Crystals of space group P3m1 that contain sulfur and their minimum direct gaps

We calculated the minimum direct gaps of 6 crystals of space group P3m1 that contain sulfur with LDA, using VASP 6.6.1, and the results are collected in the table. For the structures themselves we relied on a previous relaxation with rVV10. Unlike the other columns, the mean atomic mass needs no calculation beyond the chemical formula.

<table>
<tr><th>crystal</th><th>minimum direct gap (eV)</th><th>mean atomic mass (u)</th></tr>
<tr><td>GeBiSb3S7</td><td>0.354</td><td>72.61</td></tr>
<tr><td>W4TeS7</td><td>0.805</td><td>90.62</td></tr>
<tr><td>Pt4SeS3O4</td><td>0.675</td><td>84.96</td></tr>
<tr><td>WMoTe3S</td><td>0.651</td><td>115.77</td></tr>
<tr><td>Zr3TiSe3S5</td><td>0.225</td><td>59.90</td></tr>
<tr><td>TiSn3Se3S5</td><td>0.286</td><td>66.77</td></tr>
</table>

Of all the crystals listed, W4TeS7 has the largest minimum direct gap (0.805 eV) and Zr3TiSe3S5 the smallest (0.225 eV). If we compare the minimum direct gap with the mean atomic mass, we find that the two rise together for the most part.

W4TeS7 does not fit this tendency: its minimum direct gap is larger than that of WMoTe3S (0.805 eV against 0.651 eV), yet its mean atomic mass is lower (90.62 u against 115.77 u). If we separate out the 3 crystals that contain selenium, their mean minimum direct gap is 0.395 eV, against 0.603 eV for the rest. A calculation of this kind does not establish that each crystal can be made, and some of these are known only on paper.